Calculations with CHGNet 0.3.0, run in the chgnet package, supplied the volume per atom and density of the 13 crystals of space group P4/mmm collected in the table below. The mean atomic mass does not come from the calculations at all but simply from the composition in the formula.

| crystal | volume per atom (Å³) | density (g/cm³) | mean atomic mass (u) |
|---|---|---|---|
| HfSnO4 | 11.12 | 9.0 | 60.20 |
| MnFe5Co2Ni2 | 11.31 | 8.4 | 56.94 |
| La2AlNiO6 | 11.35 | 6.7 | 45.95 |
| Fe5Co4Pd | 11.79 | 8.8 | 62.14 |
| VRuBi2O6 | 12.45 | 8.9 | 66.60 |
| La2LuAlO6 | 13.11 | 7.3 | 57.58 |
| Ba2NbRuO6 | 13.97 | 6.7 | 56.46 |
| Ba2HfTiO6 | 14.02 | 7.1 | 59.70 |
| YAl2InAs4 | 22.07 | 5.2 | 69.67 |
| Hf2SeSF4 | 22.09 | 5.1 | 68.00 |
| AlSb | 22.82 | 5.4 | 74.37 |
| DyIn5Rh | 23.41 | 8.5 | 119.93 |
| Cd2TeS | 25.49 | 6.3 | 96.12 |

HfSnO4 has the smallest volume per atom in the table (11.12 Å³), and Cd2TeS the largest (25.49 Å³). Broadly speaking, a higher mean atomic mass goes hand in hand with a larger volume per atom in this table. Not every crystal follows suit. Although HfSnO4 exceeds Ba2NbRuO6 in mean atomic mass, with 60.20 u against 56.46 u, its volume per atom of 11.12 Å³ is smaller than that of Ba2NbRuO6, which is 13.97 Å³. A mean volume per atom of 12.67 Å³ for the 6 crystals that contain oxygen stands against 19.85 Å³ for all the others.